**Phosphorus-doped crystals that contain oxygen: substitution energy and gap between filled and empty levels**

This table covers substitution energy and gap between filled and empty levels for 10 phosphorus-doped crystals that contain oxygen. The numbers come from calculations. They were run in GPAW with PBE.

| crystal | crystal structure | defect | substitution energy (eV) | gap between filled and empty levels (eV) |
|---|---|---|---|---|
| SrHfCO | R3m | P-doped, cell of 28 atoms | 4.87 | 0.0 |
| BaSrTi2O6 | P4mm | P-doped, cell of 40 atoms | 7.41 | 0.0 |
| GeO2 | P4_2/mnm | P-doped, cell of 24 atoms | 6.44 | 0.0 |
| Zn5CdO6 | P3m1 | P-doped, cell of 48 atoms | 4.39 | 0.0 |
| TaNbO5 | P2/m | P-doped, cell of 28 atoms | 6.73 | 0.2 |
| Mg2Se3C2O3 | C2 | P-doped, cell of 30 atoms | 4.44 | 0.3 |
| YScTa2O8 | P2 | P-doped, cell of 24 atoms | 7.21 | 0.4 |
| RbNaH2O2 | Pm | P-doped, +1% biaxial strain in the (001) plane, cell of 36 atoms | 4.20 | 0.5 |
| ScTa2AlO8 | Imm2 | P-doped, cell of 36 atoms | 8.34 | 0.6 |
| SnSiO4 | C222_1 | P-doped, cell of 24 atoms | 4.42 | 1.3 |

Compare the gap between filled and empty levels with the substitution energy. No clear pattern appears. Defects are treated as neutral. Any atom added or removed is exchanged with its pure element.